Calculated density and mean nearest-neighbour distance of crystals of three elements

For 9 crystals of three elements, the density and mean nearest-neighbour distance were calculated with SevenNet-l3i5+D3(BJ) using SevenNet. The results are collected in the following table. The mean atomic mass is derived from the formula alone and does not come from the calculations.

```
crystal	mean atomic mass (u)	density (g/cm³)	mean nearest-neighbour distance (Å)
Mg3H4O5 (P-3m1)	13	2.631	1.35
Mg2BrCl3 (C2/m)	39	2.762	2.53
Mg3ZnO4 (P-3m1)	25	3.753	2.01
GaSeBr7 (Pc)	79	3.880	2.36
TaVO5 (I4mm)	45	4.234	1.83
AlGaO3 (C2/m)	29	4.708	1.81
In2AsP (R3m)	84	5.148	2.58
HfTiO4 (P2/c)	48	6.298	1.96
RbLuO2 (R-3m)	73	7.557	2.41
```

On the whole, the mean nearest-neighbour distance is larger where the mean atomic mass is higher, though the tendency is not strict. The tendency does not hold for GaSeBr7 and Mg2BrCl3. Although the mean atomic mass of GaSeBr7 is higher (79 u, compared with 39 u), its mean nearest-neighbour distance of 2.36 Å is smaller than the 2.53 Å of Mg2BrCl3. The mean nearest-neighbour distance ranges from 1.35 Å for Mg3H4O5 to 2.58 Å for In2AsP.